### Calculated volume per atom, minimum optical phonon frequency, maximum zone-centre phonon frequency without LO shift and formation energy of crystals that contain sulfur

The following table reports the volume per atom, minimum optical phonon frequency, maximum zone-centre phonon frequency without LO shift and formation energy of 16 crystals that contain sulfur. All values were computed at the PET-OMat-S level with UPET.

```
crystal,structure,volume per atom (Å³),min. optical phonon at Γ (cm⁻¹),"max. phonon at Γ, no LO shift (cm⁻¹)",formation energy (eV/atom)
OsS2,Pa-3,15.15,114.3,445.8,-0.3724
Al3GaS6,R3,17.83,107.1,381.9,-0.8824
NbInCS,R3m,17.84,55.3,446.7,-0.1198
ZrAgS2,R3m,19.56,33.7,304.5,-0.9681
Na2Be3S4,P-6m2,20.41,53.6,713.1,-0.9608
Mg2NbAlS6,R3,20.49,101.9,384.0,-1.0655
ScAgS2,R3m,21.13,21.1,353.4,-1.2324
InAuSeS,R3m,21.42,-53.2,202.1,-0.1891
Y3BePS4,P-43m,22.72,64.8,600.0,-1.5561
In3Ge2BiS8,C222,22.82,-144.6,289.7,-0.3014
Zn4CdSe3S2,I-4m2,23.32,42.8,297.0,-0.7143
BaMoS3,P6_3/mmc,23.34,-57.3,355.1,-1.1868
MgCd2HgS4,I-42m,25.53,42.9,327.6,-0.7066
Mg3Hg3SeS5,P3m1,25.58,19.6,354.4,-0.7544
Hg4Te2SeS,P3m1,32.86,17.3,221.2,-0.1323
HgPb3Se2S2,Cm,33.94,17.1,223.0,-0.3716
```

The volume per atom ranges from 15.15 Å³ for OsS2 to 33.94 Å³ for HgPb3Se2S2. The volume per atom tends to be smaller where the minimum optical phonon frequency is higher, although the trend is not strict. One departure from the trend involves Y3BePS4 and ZrAgS2: Y3BePS4 has the higher minimum optical phonon frequency of the two (64.8 cm⁻¹ versus 33.7 cm⁻¹) but the larger volume per atom (22.72 Å³ versus 19.56 Å³). A further exception is found for MgCd2HgS4 and InAuSeS. Although MgCd2HgS4 has the higher minimum optical phonon frequency (42.9 cm⁻¹ against -53.2 cm⁻¹), its volume per atom is larger than that of InAuSeS (25.53 Å³ against 21.42 Å³). Averaged over the 4 crystals that contain mercury, the volume per atom is 29.48 Å³, and over the others 20.50 Å³.

The table reports imaginary phonon frequencies as negative numbers. Where such a value occurs, the corresponding structure is not stable in this form.